**Nitrogen-doped crystals that contain oxygen: distance to the site's neighbours, change in volume per atom and substitution energy**

Each of the 9 nitrogen-doped crystals that contain oxygen in the table was calculated with MACE-MPA-0+D3(BJ) using MACE 0.3.16, and the columns give their distance to the site's neighbours, change in volume per atom and substitution energy.

```
crystal    crystal structure                                                                defect  mean distance to neighbours (Å)  change in volume (%)  substitution energy (eV)
HgO                   P3_221  N-doped, −0.75% biaxial strain in the (0001) plane, cell of 24 atoms                             2.08                -0.646                      3.66
Zn3Cd2O5                  Cm                                             N-doped, cell of 30 atoms                             2.05                -0.369                      4.19
ZrTi3O8                   Cm                                             N-doped, cell of 36 atoms                             1.93                 0.037                      3.76
Nb4Ag2O11                R3c                                             N-doped, cell of 34 atoms                             2.05                 0.080                      4.14
MgZn2O3                 Pmm2                                             N-doped, cell of 48 atoms                             1.96                 0.189                      4.82
MgO                   I4/mmm    N-doped, +0.8% biaxial strain in the (001) plane, cell of 54 atoms                             2.08                 0.223                      5.01
SiGeO4                  P2_1                                             N-doped, cell of 24 atoms                             1.71                 0.474                      4.83
La2O3                  P-3m1                                             N-doped, cell of 30 atoms                             2.35                 0.485                      4.67
MgCO3                   R-3c                                             N-doped, cell of 30 atoms                             1.28                 1.255                      4.72
```

- As a rule, though not always, a crystal with a larger change in volume per atom also has a higher substitution energy.
- N-doped MgCO3 and N-doped MgO go against this trend. N-doped MgCO3 has the larger change in volume per atom of the two (1.255 % against 0.223 %), yet its substitution energy, 4.72 eV, is lower than that of N-doped MgO, 5.01 eV.
- The substitution energy ranges from 3.66 eV for N-doped HgO to 5.01 eV for N-doped MgO.
- The mean substitution energy is 4.85 eV for the 3 crystals that contain magnesium and 4.21 eV for all other crystals in the table.

All defects are taken to be neutral. Their energies are given for atoms exchanged with the pure elements.